Volume per atom and band gap for a set of crystals of space group P-4m2 that contain sulfur

Below are volume per atom and band gap for 9 crystals of space group P-4m2 that contain sulfur, as obtained from calculations with LDA in CP2K. Known tendency of LDA: band gaps below the measured ones.

| crystal | volume per atom (Å³) | band gap (eV) |
|---|---|---|
| MgZnS2 | 20.5 | 2.4 |
| CdZnS2 | 21.4 | 1.3 |
| ZrSO | 18.0 | 1.2 |
| Hg4TeS3 | 26.9 | 0.0 |
| Zn2TeS | 22.8 | 0.9 |
| AgGaS2 | 20.4 | 0.4 |
| Cd2TeS | 28.7 | 0.4 |
| Cd2SeS | 25.9 | 0.6 |
| Hg2TeS | 29.1 | 0.0 |

A larger band gap mostly goes with a smaller volume per atom in this table. Compared with AgGaS2, Zn2TeS has a larger band gap (0.9 eV against 0.4 eV) but a larger volume per atom (22.8 Å³ against 20.4 Å³), contrary to the tendency.

A second exception is MgZnS2 against ZrSO: the band gap of MgZnS2 is larger (2.4 eV against 1.2 eV), yet its volume per atom is larger (20.5 Å³ against 18.0 Å³). Separating the 3 crystals that contain zinc from the others gives mean band gaps of 1.5 eV and 0.4 eV, respectively.